# Crystals of space group P-3m1: volume per atom and net spin moment per atom

The volume per atom and net spin moment per atom of 6 crystals of space group P-3m1 were calculated with PBEsol in VASP 6.6.1 and are listed below. The mean atomic mass is not a calculated result. It follows from the formula.

| crystal | mean atomic mass (u) | volume per atom (Å³) | net moment per atom (μB) |
|---|---|---|---|
| Co2NiCu3 | 61.20 | 10.90 | 0.547 |
| CdFe2SiO6 | 34.82 | 10.57 | 0.663 |
| CaMn2As2 | 59.96 | 18.14 | 0.872 |
| KEuAg2As2 | 92.77 | 24.44 | 1.049 |
| MnFe2Ni9 | 57.91 | 10.68 | 1.190 |
| Gd2SO2 | 75.71 | 16.67 | 2.800 |

Volume per atom and mean atomic mass mostly rise together: a larger volume per atom usually means a higher mean atomic mass. CaMn2As2 and Co2NiCu3 go against this. CaMn2As2 has the larger volume per atom (18.14 Å³ against 10.90 Å³), yet its mean atomic mass is lower: 59.96 u against 61.20 u.